**Zinc-doped crystals that contain nitrogen, with calculated change in volume per atom and maximum gap near the Fermi level**

The table below lists change in volume per atom and maximum gap near the Fermi level for 16 zinc-doped crystals that contain nitrogen, calculated with r2SCAN in the unnamed plane-wave code.

| crystal | crystal structure | defect | change in volume (%) | max. gap near the Fermi level (eV) |
|---|---|---|---|---|
| Al5In3N8 | Pm | Zn-doped, cell of 32 atoms | -1.651 | 2.2 |
| Y3In2N5 | R-3m | Zn-doped, cell of 30 atoms | -0.847 | 2.0 |
| AlGa2N3 | P6_3mc | Zn-doped, cell of 48 atoms | 0.181 | 2.8 |
| GaAlN2 | P3m1 | Zn-doped, cell of 32 atoms | 0.252 | 3.0 |
| Ga3AlN4 | Cm | Zn-doped, cell of 32 atoms | 0.266 | 2.7 |
| Ga3InN4 | P6_3mc | Zn-doped, cell of 32 atoms | 0.283 | 1.4 |
| MgGa2GeN4 | I-4 | Zn-doped, cell of 40 atoms | 0.335 | 2.2 |
| Al3BN4 | Cmc2_1 | Zn-doped, cell of 48 atoms | 0.484 | 4.0 |
| YGa2N3 | P3m1 | Zn-doped, cell of 24 atoms | 0.512 | 1.4 |
| Sc3Ga2InN6 | Cm | Zn-doped, cell of 24 atoms | 0.570 | 1.8 |
| Al2GaInN4 | P-42m | Zn-doped, +1% biaxial strain in the (001) plane, cell of 32 atoms | 0.612 | 2.2 |
| Al3InN4 | P3m1 | Zn-doped, cell of 32 atoms | 0.891 | 1.9 |
| Sc4Al2GaInN8 | P2/m | Zn-doped, cell of 32 atoms | 1.087 | 1.4 |
| Ca2Mg4AsN3 | Cm | Zn-doped, cell of 30 atoms | 1.216 | 0.9 |
| AlBN2 | Pmc2_1 | Zn-doped, cell of 64 atoms | 2.086 | 4.7 |
| BN | zinc blende | Zn-doped, cell of 54 atoms | 3.045 | 4.5 |

Of all entries, Zn-doped AlBN2 has the largest maximum gap near the Fermi level (4.7 eV) and Zn-doped Ca2Mg4AsN3 the smallest (0.9 eV). No clear connection between the change in volume per atom and the maximum gap near the Fermi level is apparent in these data.